## Films that contain phosphorus: work function and density of states near the Fermi level

Here we turn to 7 films that contain phosphorus, whose work function and density of states near the Fermi level were calculated with optB88-vdW. All calculations were made in CP2K 2026.2, and the table below sets out the results. A word on the structures: they were relaxed with PBE before the calculations reported here.

| crystal | crystal structure | film | work function (eV) | DOS within 0.2 eV of the Fermi level (states/eV per atom) |
|---|---|---|---|---|
| WP2(100) | C2/m | 7.4 Å | 4.972 | 0.55 |
| Ga2SbP(11-20) | R-3m | 3.7 Å | 5.058 | 0.45 |
| W3PC2(11-20) | – | 9 Å, P at the surface | 5.271 | 0.54 |
| TaNbAsP(010) | Imm2 | 5.1 Å | 4.711 | 0.96 |
| NbPS(001) | Immm | 18.0 Å | 5.394 | 0.42 |
| Sr2ZnNiP2F2(100) | – | 8 Å, Ni at the surface | 3.998 | 0.30 |
| MoP(11-20) | WC type | 6.5 Å | 4.800 | 0.79 |

In this set of crystals, knowing the density of states near the Fermi level tells us little about the work function. The two show no clear connection.